We report the effective hole mass and band gap of 7 crystals that contain phosphorus, calculated at the revTPSS level with VASP. We used structures previously relaxed at the r2SCAN level.

```
crystal             hole mass (mₑ)  band gap (eV)
In3AsP2 (Imm2)               0.076          0.364
Ga4In4As3P5 (Amm2)           0.124          0.682
Ga4In4AsP7 (Pm)              0.161          0.982
Al2Ga3InP6 (Cm)              0.332          1.451
Lu2BeP2S (P-6m2)             0.386          0.906
Ge2PN3 (P2_1)                0.549          0.920
Si2PN3 (P2_1)                0.773          2.072
```

- The band gap is largest for Si2PN3 (2.072 eV) and smallest for In3AsP2 (0.364 eV).
- As a general tendency, the band gap is larger in crystals whose effective hole mass is larger.
- For Lu2BeP2S and Ga4In4AsP7 the pattern is reversed: Lu2BeP2S leads in effective hole mass (0.386 mₑ against 0.161 mₑ), yet its band gap is smaller (0.906 eV against 0.982 eV).
- Another counterexample comes from Ge2PN3 and Al2Ga3InP6. Although Ge2PN3 shows the larger effective hole mass of the two, at 0.549 mₑ against 0.332 mₑ, its band gap is smaller, with 0.920 eV for Ge2PN3 and 1.451 eV for Al2Ga3InP6.
- On average, the band gap is 0.676 eV for the 3 crystals that contain arsenic and 1.337 eV for the others.